Calculated defect formation energy and maximum shift of a host atom for a set of point defects in crystals that contain indium

I calculated the defect formation energy and maximum shift of a host atom of 11 point defects in crystals that contain indium with PBEsol in VASP 6.6.1. The results are in the table.

```
crystal     crystal structure                                                                                      defect  defect formation energy (eV)  max. shift of a host atom (Å)
AlGaIn2Sb4              P-4m2                                                         In-on-Ga antisite, cell of 32 atoms                           0.1                           0.13
In2Ag9Au               P4/mmm                                           In-on-Ag antisite (site 2 of 4), cell of 24 atoms                           0.3                           0.09
YSc2InN4                I-4m2  Y-on-Sc antisite (site 2 of 2), +2.25% biaxial strain in the (001) plane, cell of 32 atoms                           0.3                           0.08
InAgAu           half-Heusler                                                                Ag vacancy, cell of 23 atoms                           0.6                           0.05
GaInAs2                   R3m                                 Ga-on-As antisite (next to 1 Ga and 3 In), cell of 28 atoms                           1.8                           0.11
Sc4In3N7                  R3m                                                   N vacancy (site 7 of 7), cell of 41 atoms                           2.4                           0.12
Ga2In5P7                 Imm2                                                   P vacancy (site 1 of 4), cell of 27 atoms                           2.5                           0.50
Ga2In3As4P                R3m                                                           In interstitial, cell of 31 atoms                           2.6                           2.69
Al2GaInP4                  Pm                                                           In interstitial, cell of 33 atoms                           3.0                           2.88
Al3InP4                 P-43m                                                          In-on-P antisite, cell of 32 atoms                           3.9                           0.24
Y3InN4                   Cmmm                                                                In vacancy, cell of 31 atoms                           5.1                           0.18
```

The maximum shift of a host atom ranges from 0.05 Å for the Ag vacancy in InAgAu to 2.88 Å for the In interstitial in Al2GaInP4. As a tendency, a larger maximum shift of a host atom goes with a higher defect formation energy. An exception is the In-on-Ga antisite in AlGaIn2Sb4: its maximum shift of a host atom is larger than that of the Ag vacancy in InAgAu (0.13 Å against 0.05 Å), yet its defect formation energy is lower (0.1 eV against 0.6 eV). For the 4 crystals that contain phosphorus, the maximum shift of a host atom averages 1.58 Å. The remaining crystals average 0.11 Å. Defect energies are for neutral defects, with atoms exchanged with the pure elements.